## Crystals that contain sulfur: volume per atom and band gap

Here are volume per atom and band gap for 11 crystals that contain sulfur. All values come from PBE calculations run in Quantum ESPRESSO.

```
crystal           volume per atom (Å³)  band gap (eV)
Cd3TeS2 (I-4m2)                   29.3          0.467
Cd2SeS (Pmn2_1)                   27.9          0.629
TaTeS (F-43m)                     25.0          0.000
ZrTi3S8 (C222)                    21.3          0.000
MgCd3S4 (Pm-3m)                   20.2          0.191
MnCoTe2S2 (Pm)                    18.7          0.000
Ti3P2S3 (P-62m)                   16.9          0.000
Ti2FeS4 (C2/m)                    16.3          0.000
LiCo2S4 (spinel)                  15.9          0.000
CaRuSO2 (P4/mmm)                  15.1          0.000
W4CS (I-4m2)                      14.1          0.000
```

Of all crystals in the table, Cd3TeS2 has the largest volume per atom (29.3 Å³) and W4CS the smallest volume per atom (14.1 Å³). Roughly speaking, band gap follows volume per atom: a larger volume per atom mostly goes with a larger band gap. Compare TaTeS with MgCd3S4: volume per atom is 25.0 Å³ and 20.2 Å³, band gap is 0.000 eV and 0.191 eV. So TaTeS has the larger volume per atom but the smaller band gap. On average, the volume per atom is 25.8 Å³ for the 3 crystals that contain cadmium and 17.9 Å³ for the others.